# Volume per atom and longitudinal speed of sound of crystals of two elements, calculated values

The table lists 12 crystals of two elements. For each, the volume per atom and longitudinal speed of sound come from WC calculations run in SIESTA.

```
crystal             volume per atom (Å³)  longitudinal speed of sound (km/s)
Fe3Au (Cu3Au type)                 12.99                                 4.7
AlSb (Pa-3)                        26.89                                 4.6
ZrO2 (P4_2/nmc)                    11.15                                 7.2
VMn (CsCl type)                    11.52                                 7.6
FeRh (CsCl type)                   13.21                                 5.8
SiC (zinc blende)                  10.52                                12.2
ZnO (zinc blende)                  11.82                                 5.9
GeSn (zinc blende)                 29.22                                 4.1
In2S3 (R-3c)                       22.42                                 4.8
LuAg (CsCl type)                   21.37                                 3.6
PdPt3 (Cu3Au type)                 14.94                                 4.3
ZrN (rock salt)                    11.93                                 8.1
```

The volume per atom and the longitudinal speed of sound mostly run opposite: where the volume per atom is larger, the longitudinal speed of sound tends to be lower. Not every pair follows the tendency. AlSb has a larger volume per atom than LuAg (26.89 Å³ against 21.37 Å³), yet its longitudinal speed of sound of 4.6 km/s is higher than the 3.6 km/s of LuAg. The longitudinal speed of sound is highest for SiC (12.2 km/s) and lowest for LuAg (3.6 km/s).